Results for crystals that contain antimony: density, volume per atom, band gap and formation energy

Computed values of the density, volume per atom, band gap and formation energy are given for 7 crystals that contain antimony. We used r2SCAN within VASP.

| crystal | density (g/cm³) | volume per atom (Å³) | band gap (eV) | formation energy (eV/atom) |
|---|---|---|---|---|
| V6Bi3Sb (R3m) | 9.4 | 18.686 | 0.0 | 0.054 |
| AgSbTe2 (P4_2/mmc) | 7.2 | 28.024 | 0.0 | 0.054 |
| BiSbSe3 (Immm) | 6.8 | 27.661 | 0.0 | -0.063 |
| GaInSbAs (I-4m2) | 5.5 | 28.742 | 0.0 | -0.277 |
| Ga2In3Sb3As2 (R3m) | 5.5 | 30.237 | 0.0 | -0.213 |
| Al3Ga2In2Sb7 (I-4m2) | 5.0 | 30.878 | 0.8 | -0.234 |
| B2SbP (R3m) | 4.9 | 14.833 | 0.5 | 0.087 |

At 9.4 g/cm³, V6Bi3Sb shows the highest density of the set. B2SbP shows the lowest, with 4.9 g/cm³. A higher density usually goes with a smaller band gap in this set. The trend does not hold for Al3Ga2In2Sb7 and B2SbP. Al3Ga2In2Sb7 has a density of 5.0 g/cm³, which is higher than the 4.9 g/cm³ of B2SbP. Its band gap of 0.8 eV is still larger than the 0.5 eV of B2SbP. For the 3 crystals that contain indium, the density averages 5.3 g/cm³. For the others, it averages 7.1 g/cm³.